Effective hole mass, minimum direct gap and density calculated for crystals of space group R-3

We consider 9 crystals of space group R-3. Their effective hole mass, minimum direct gap and density were calculated at the PBEsol level with VASP 6.6.1 and are listed in the table.

```json
[
  {"crystal": "Li2MgC2O6", "hole mass (mₑ)": 4.0, "minimum direct gap (eV)": 5.20, "density (g/cm³)": 2.63},
  {"crystal": "SiPbB2O6", "hole mass (mₑ)": 1.5, "minimum direct gap (eV)": 4.69, "density (g/cm³)": 5.65},
  {"crystal": "TiZnCl6", "hole mass (mₑ)": 1.0, "minimum direct gap (eV)": 1.95, "density (g/cm³)": 3.19},
  {"crystal": "La2HfPbO6", "hole mass (mₑ)": 0.9, "minimum direct gap (eV)": 2.59, "density (g/cm³)": 7.94},
  {"crystal": "Al3GaS6", "hole mass (mₑ)": 0.7, "minimum direct gap (eV)": 1.35, "density (g/cm³)": 3.18},
  {"crystal": "TiZnBr6", "hole mass (mₑ)": 0.6, "minimum direct gap (eV)": 1.24, "density (g/cm³)": 4.86},
  {"crystal": "LuScB2S6", "hole mass (mₑ)": 0.6, "minimum direct gap (eV)": 1.96, "density (g/cm³)": 3.68},
  {"crystal": "TiZnI6", "hole mass (mₑ)": 0.3, "minimum direct gap (eV)": 0.52, "density (g/cm³)": 5.64},
  {"crystal": "ScCu3Se3", "hole mass (mₑ)": 0.3, "minimum direct gap (eV)": 0.82, "density (g/cm³)": 6.29}
]
```

Crystals with a larger minimum direct gap tend to have a larger effective hole mass as well, although the trend is not strict. Compared with Al3GaS6, LuScB2S6 has a larger minimum direct gap (1.96 eV versus 1.35 eV) but an effective hole mass that is smaller (0.6 mₑ versus 0.7 mₑ), contrary to the general tendency.

The effective hole mass falls steadily through the series TiZnCl6 1.0 mₑ, TiZnBr6 0.6 mₑ, TiZnI6 0.3 mₑ, in which one element moves down its group. A mean effective hole mass of 2.1 mₑ is found for the 3 crystals that contain oxygen, compared with 0.6 mₑ for the rest.

It should be kept in mind that these calculations do not establish whether every crystal listed can be made. Some exist only on paper.